**Computed band gaps of crystals that contain indium**

We calculated band gaps for 14 crystals that contain indium. The method was r2SCAN+D3(BJ). The program was GPAW. The results are listed below. Geometries were taken from a PBEsol relaxation done beforehand. Unlike the other columns, the mean atomic mass needs no calculation. It is fixed by the formula.

<table>
<tr><th>crystal</th><th>structure</th><th>mean atomic mass (u)</th><th>band gap (eV)</th></tr>
<tr><td>SrIn4</td><td>I4/mmm</td><td>109</td><td>0.0</td></tr>
<tr><td>GaInSe3</td><td>R32</td><td>84</td><td>0.0</td></tr>
<tr><td>LiIn3</td><td>Cu3Au type</td><td>88</td><td>0.0</td></tr>
<tr><td>In2SbAs</td><td>P3m1</td><td>107</td><td>0.0</td></tr>
<tr><td>InSb</td><td>wurtzite</td><td>118</td><td>0.2</td></tr>
<tr><td>GaIn3N4</td><td>Pm</td><td>59</td><td>0.4</td></tr>
<tr><td>In5AgS8</td><td>F-43m</td><td>67</td><td>0.5</td></tr>
<tr><td>In2AsP</td><td>P-4m2</td><td>84</td><td>0.6</td></tr>
<tr><td>AlIn2N3</td><td>Cmc2_1</td><td>50</td><td>1.1</td></tr>
<tr><td>CsKInAgCl6</td><td>F-43m</td><td>61</td><td>1.4</td></tr>
<tr><td>AlInP2</td><td>R3m</td><td>51</td><td>1.7</td></tr>
<tr><td>AlIn2P3</td><td>Imm2</td><td>58</td><td>1.9</td></tr>
<tr><td>AlGa2InP4</td><td>C2</td><td>51</td><td>1.9</td></tr>
<tr><td>Na5InS4</td><td>P2_1/m</td><td>36</td><td>2.6</td></tr>
</table>

Where the mean atomic mass is higher, the band gap is usually smaller. Compare AlIn2P3 with AlIn2N3. The mean atomic mass of AlIn2P3, 58 u, is higher than the 50 u of AlIn2N3. The band gap of AlIn2P3, 1.9 eV, is larger than the 1.1 eV of AlIn2N3. This goes against the tendency. GaIn3N4 and AlIn2P3 are close in mean atomic mass (59 u and 58 u). They are far apart in band gap (0.4 eV and 1.9 eV).